Table of basal-plane product of resistivity and mean free path, longitudinal speed of sound, bulk modulus and elastic constant C13 for crystals of space group P4mm that contain ruthenium

Data: basal-plane product of resistivity and mean free path, longitudinal speed of sound, bulk modulus and elastic constant C13 of 9 crystals of space group P4mm that contain ruthenium, each value calculated in VASP with PBEsol.

```
crystal    basal-plane product of resistivity and mean free path (×10⁻¹⁶ Ω m²)  longitudinal speed of sound (km/s)  bulk modulus (GPa)  C13 (GPa)
Al3NiRhRu                                                               13.811                               6.832               199.3     128.85
CuAgIrRu                                                                 8.205                               5.056               214.3     163.79
TaAlCoRu                                                                 9.886                               5.609               225.4     150.56
NbPtIrRu                                                                 7.335                               5.243               286.9     201.77
AlCuIrRu                                                                 7.533                               5.468               232.9     211.77
TiAlNiRu                                                                12.018                               6.653               199.3     124.99
TaAl3Ru2                                                                18.192                               6.155               194.0     141.53
NbAlPtRu                                                                 8.366                               5.434               228.3     201.14
TiNbPtRu                                                                13.963                               5.351               234.5     191.22
```

In most cases, a crystal whose elastic constant C13 is higher has a smaller basal-plane product of resistivity and mean free path. Compare TaAl3Ru2 with TiAlNiRu: the elastic constant C13 is 141.53 GPa and 124.99 GPa, so TaAl3Ru2 has the higher elastic constant C13. The basal-plane product of resistivity and mean free path of TaAl3Ru2 (18.192 ×10⁻¹⁶ Ω m²) is nevertheless larger than that of TiAlNiRu (12.018 ×10⁻¹⁶ Ω m²). Likewise, TiNbPtRu has a higher elastic constant C13 than TaAlCoRu (191.22 GPa vs. 150.56 GPa) and nevertheless a larger basal-plane product of resistivity and mean free path (13.963 ×10⁻¹⁶ Ω m² vs. 9.886 ×10⁻¹⁶ Ω m²). The 3 crystals that contain iridium have a mean basal-plane product of resistivity and mean free path of 7.691 ×10⁻¹⁶ Ω m². The others have a mean of 12.706 ×10⁻¹⁶ Ω m². Highest value of basal-plane product of resistivity and mean free path: TaAl3Ru2, 18.192 ×10⁻¹⁶ Ω m². Lowest value: NbPtIrRu, 7.335 ×10⁻¹⁶ Ω m².